Overview of electron affinity and band gap in films with (110) faces

All 11 films with (110) faces in the table were calculated in VASP 6.6.1 with PW91, and the electron affinity and band gap given are the resulting values. The geometries used here come from an earlier relaxation with PBEsol.

| crystal | crystal structure | film | electron affinity (eV) | band gap (eV) |
|---|---|---|---|---|
| HfSiO4(110) | I4_1/amd | 7.0 Å | 3.587 | 4.33 |
| ZnCdTe2(110) | I-42d | 8.9 Å | 3.623 | 1.65 |
| SrTe(110) | rock salt | 11.7 Å | 2.663 | 1.39 |
| SiGe(110) | zinc blende | 9.8 Å, H-capped | 3.489 | 1.10 |
| ZrSiO4(110) | F-43m | 11.7 Å | 4.533 | 1.05 |
| CuBr(110) | zinc blende | 15.8 Å | 4.204 | 0.94 |
| MgS(110) | rock salt | 5.5 Å | 3.927 | 0.80 |
| InAlN2(110) | I-42d | 5.0 Å | 4.329 | 0.73 |
| InAs(110) | zinc blende | 10.8 Å | 4.221 | 0.67 |
| Si3GeC2(110) | C222_1 | 9.1 Å | 4.255 | 0.44 |
| TiTaO4(110) | I4_1md | 9.5 Å | 4.527 | 0.17 |

Of all the entries, ZrSiO4(110) comes out with the largest electron affinity (4.533 eV) and SrTe(110) with the smallest electron affinity (2.663 eV). On the whole, crystals with a larger band gap have a smaller electron affinity, though the trend is not strict. One exception is ZrSiO4(110) against InAs(110): ZrSiO4(110) has the larger band gap (1.05 eV against 0.67 eV), yet its electron affinity is larger, at 4.533 eV compared with 4.221 eV.